Crystals of space group P-6m2 that contain carbon: calculated density and volume per atom

This table gives density and volume per atom for 18 crystals of space group P-6m2 that contain carbon. The values are not measured. They were calculated with PBEsol, using GPAW.

```json
[
  {"crystal": "Na4SrCS", "density (g/cm³)": 2.28, "volume per atom (Å³)": 23.24},
  {"crystal": "BaNa4CS", "density (g/cm³)": 2.59, "volume per atom (Å³)": 25.04},
  {"crystal": "Ca3VAs2C", "density (g/cm³)": 3.65, "volume per atom (Å³)": 21.65},
  {"crystal": "Ca3HfAs2C", "density (g/cm³)": 4.65, "volume per atom (Å³)": 23.51},
  {"crystal": "Cs2GeCS", "density (g/cm³)": 4.82, "volume per atom (Å³)": 26.35},
  {"crystal": "Zr6AlSiC4", "density (g/cm³)": 5.93, "volume per atom (Å³)": 15.17},
  {"crystal": "ZrAlInC", "density (g/cm³)": 6.20, "volume per atom (Å³)": 16.42},
  {"crystal": "ZrTiInC", "density (g/cm³)": 6.80, "volume per atom (Å³)": 16.24},
  {"crystal": "NbCr4MoC6", "density (g/cm³)": 7.21, "volume per atom (Å³)": 9.00},
  {"crystal": "TiMo3C4", "density (g/cm³)": 7.73, "volume per atom (Å³)": 10.30},
  {"crystal": "Nb4VC2N3", "density (g/cm³)": 7.77, "volume per atom (Å³)": 10.44},
  {"crystal": "ZrHfInC", "density (g/cm³)": 9.38, "volume per atom (Å³)": 17.54},
  {"crystal": "Hf6AlSiC4", "density (g/cm³)": 11.06, "volume per atom (Å³)": 14.69},
  {"crystal": "TaMo2CN2", "density (g/cm³)": 11.18, "volume per atom (Å³)": 10.22},
  {"crystal": "Hf6VSiC4", "density (g/cm³)": 11.45, "volume per atom (Å³)": 14.48},
  {"crystal": "HfTiWC", "density (g/cm³)": 11.81, "volume per atom (Å³)": 14.84},
  {"crystal": "Ta6AlSiC4", "density (g/cm³)": 12.77, "volume per atom (Å³)": 12.88},
  {"crystal": "TaW4C5", "density (g/cm³)": 15.47, "volume per atom (Å³)": 10.48}
]
```

Among these crystals, the volume per atom ranges from 9.00 Å³ for NbCr4MoC6 to 26.35 Å³ for Cs2GeCS. The table shows a tendency for the volume per atom to decrease as the density increases. Some crystals do not fit this tendency. The tendency does not hold for HfTiWC and NbCr4MoC6. For HfTiWC, the density is 11.81 g/cm³ and the volume per atom is 14.84 Å³. For NbCr4MoC6, they are 7.21 g/cm³ and 9.00 Å³. So HfTiWC has the higher density but the larger volume per atom. Why is HfTiWC denser than NbCr4MoC6? Its atoms are heavier on average, with a mean atomic mass of 105.55 u compared with 39.08 u. Since density is the mean atomic mass divided by the volume per atom, this outweighs the larger volume per atom of HfTiWC. For the 3 crystals that contain sulfur, the mean volume per atom is 24.88 Å³, compared with 14.52 Å³ for the others.